Crystals that contain yttrium compared by band gaps

This table covers 8 crystals that contain yttrium. Its columns give the band gaps, computed with AM05 using SIESTA. All structures had already been relaxed with LDA. The values here were calculated on those structures. The mean atomic mass is not a calculated result. It follows directly from the formula.

| crystal | structure | mean atomic mass (u) | band gap (eV) |
|---|---|---|---|
| Y2Ni2SiTe | R3m | 75.15 | 0.4 |
| YSc2In2N5 | Imm2 | 47.85 | 0.9 |
| YSc2InN4 | Pmmm | 43.71 | 0.6 |
| YSc2Ga2N5 | Imm2 | 38.83 | 0.7 |
| Y2Sc4AlInN8 | Fmmm | 38.22 | 0.5 |
| YSc2N3 | P-3m1 | 36.81 | 0.0 |
| YSc6AlN8 | Pm | 31.11 | 0.0 |
| YSc2Al2N5 | Imm2 | 30.28 | 0.3 |

Now compare the band gap with the mean atomic mass. Crystals whose band gap is larger mostly have a higher mean atomic mass too. This is a tendency, not a strict rule. Compare YSc2Ga2N5 with Y2Ni2SiTe. The band gap is 0.7 eV for YSc2Ga2N5 and 0.4 eV for Y2Ni2SiTe. The mean atomic mass is 38.83 u for YSc2Ga2N5 and 75.15 u for Y2Ni2SiTe. So here the trend breaks, since the mean atomic mass of YSc2Ga2N5 is lower. Now follow one group down the periodic table: YSc2Al2N5 0.3 eV, YSc2Ga2N5 0.7 eV, YSc2In2N5 0.9 eV. Only one element changes. The band gap rises at each step.